Table below has 10 point defects in crystals that contain titanium. Columns: gap between filled and empty levels and maximum shift of a host atom. All values calculated with PBEsol in VASP 6.6.1.

\begin{tabular}{lrrrr}
\hline
crystal & crystal structure & defect & gap between filled and empty levels (eV) & max. shift of a host atom (Å) \\
\hline
TiSi3C4 & P3m1 & Ti interstitial, cell of 33 atoms & 0.00 & 0.8 \\
TiCoCuO4 & Imma & Co-on-Ti antisite, cell of 28 atoms & 0.00 & 0.1 \\
MgTi2P2O10 & P2\_1/c & Ti interstitial, cell of 31 atoms & 0.00 & 0.3 \\
TiPtSi & Pnma & Si-on-Ti antisite, cell of 24 atoms & 0.00 & 0.2 \\
Ti3SnSe8 & – & Sn-on-Se antisite (next to 1 Sn and 2 Ti), sheet, cell of 36 atoms & 0.00 & 0.6 \\
CaTi4P6O24 & R-3 & Ti vacancy (site 1 of 2), cell of 34 atoms & 0.04 & 0.5 \\
CaTi2PbO6 & Pmm2 & Ti vacancy, cell of 29 atoms & 1.07 & 1.2 \\
TiSi4C5 & Cm & C-on-Si antisite (site 4 of 4), cell of 30 atoms & 1.23 & 0.3 \\
HfTiO4 & Pc & Ti-on-Hf antisite, cell of 24 atoms & 2.77 & 0.1 \\
ZrTiO4 & I4\_1/a & O interstitial, cell of 25 atoms & 2.81 & 0.5 \\
\hline
\end{tabular}

Gap between filled and empty levels shows no clear dependence on maximum shift of a host atom in these rows.